Listed below are 7 crystals of the Cu3Au type. Their density and lattice parameter a were calculated in VASP with revPBE+D3(BJ).

```
crystal  density (g/cm³)  a (Å)
AlC3                3.29  3.167
FeNi3               9.02  3.494
Cu3Au              12.80  3.691
ScRu3               9.97  3.870
ScAl3               3.21  4.022
ScGa3               6.46  4.027
In3As               7.31  4.568
```

Lattice parameter a ranges from 3.167 Å for AlC3 to 4.568 Å for In3As. Lattice parameter a and density show no clear relation in this table.